The table lists defect formation energy, maximum shift of a host atom and density of states near the Fermi level for 9 oxygen interstitials. All values were calculated with r2SCAN in the unnamed plane-wave code.

```
crystal     crystal structure                            defect  defect formation energy (eV)  max. shift of a host atom (Å)  DOS within 0.4 eV of the Fermi level (states/eV per atom)
ZrTiN2                 P4/mmm  O interstitial, cell of 33 atoms                        −0.416                            0.6                                                       0.40
Ba3Ti2TaO9             P4/mmm  O interstitial, cell of 31 atoms                        −0.170                            2.1                                                       0.00
PtSn4                    Ccce  O interstitial, cell of 31 atoms                        −1.851                            0.3                                                       0.30
Sr2AlMoO6               Fm-3m  O interstitial, cell of 41 atoms                         1.341                            0.7                                                       0.19
Zr4O                      R-3  O interstitial, cell of 31 atoms                         0.362                            0.0                                                       0.56
LaAs                rock salt  O interstitial, cell of 33 atoms                        −2.303                            0.3                                                       0.07
ZrHfTi4N6                C2/m  O interstitial, cell of 25 atoms                         1.107                            0.3                                                       0.35
TiSi                     Pnma  O interstitial, cell of 33 atoms                        −1.206                            0.2                                                       0.43
SiGeSn2                  P3m1  O interstitial, cell of 33 atoms                        −2.307                            0.6                                                       0.10
```

Mostly, the maximum shift of a host atom is smaller in crystals whose density of states near the Fermi level is higher. The tendency does not always hold. For the O interstitial in ZrTiN2, the density of states near the Fermi level is higher than for the O interstitial in LaAs (0.40 states/eV per atom against 0.07 states/eV per atom), and still its maximum shift of a host atom is larger (0.6 Å against 0.3 Å). 0.56 states/eV per atom for the O interstitial in Zr4O is the highest density of states near the Fermi level listed. The lowest is 0.00 states/eV per atom, for the O interstitial in Ba3Ti2TaO9. Of the crystals listed, 3 contain zirconium. For them the density of states near the Fermi level averages 0.44 states/eV per atom. The remaining crystals average 0.18 states/eV per atom.

Neutral defects only. Exchanged atoms come from or go to the pure elements.